For 6 crystals of space group P6_3/mmc that contain copper, the densities of states near the Fermi level were calculated with LDA using CP2K 2026.2, and the results are collected in the table. The geometries came from an earlier relaxation with r2SCAN. The mean atomic mass was derived from the formula of each crystal rather than calculated.

| crystal | mean atomic mass (u) | DOS within 0.2 eV of the Fermi level (states/eV per atom) |
|---|---|---|
| InCu2 | 80.64 | 0.20 |
| Cu3Sn | 77.34 | 0.26 |
| InCu3 | 76.36 | 0.30 |
| ScInCu | 74.44 | 0.78 |
| NiCu3 | 62.33 | 0.47 |
| AlCu3 | 54.41 | 0.30 |

In this set, the density of states near the Fermi level was highest for ScInCu, with 0.78 states/eV per atom, and lowest for InCu2, with 0.20 states/eV per atom. On the whole, the density of states near the Fermi level was lower where the mean atomic mass was higher, although the tendency was not strict. Comparing ScInCu with AlCu3 went against the tendency: the mean atomic mass of ScInCu was higher (74.44 u against 54.41 u), yet its density of states near the Fermi level was higher (0.78 states/eV per atom against 0.30 states/eV per atom).